All entries are calculated values: the lattice parameter a, elastic constant C44 and Young's modulus of 9 crystals with the fluorite structure, computed with SevenNet-0 using SevenNet.

```
crystal  a (Å)  C44 (GPa)  Young's modulus (GPa)
CoSi2    5.363       20.5                  36.91
CaCl2    6.753        2.6                  28.56
NiGe2    5.749       15.8                  48.98
SrCl2    7.051       10.8                  40.41
ZrO2     5.149       62.4                 245.63
AuBi2    7.071        7.8                  27.30
SnO2     5.146       20.7                 159.59
CoGe2    5.674       22.4                  40.21
CdF2     5.483       10.5                  54.36
```

The highest Young's modulus in the table belongs to ZrO2 (245.63 GPa), the lowest Young's modulus to AuBi2 (27.30 GPa). Young's modulus and lattice parameter a are negatively correlated in this set: crystals whose Young's modulus is higher mostly have a smaller lattice parameter a. One exception concerns NiGe2 and CoSi2. The Young's modulus is higher for NiGe2 (48.98 GPa) than for CoSi2 (36.91 GPa), whereas the lattice parameter a is larger for NiGe2 (5.749 Å) than for CoSi2 (5.363 Å).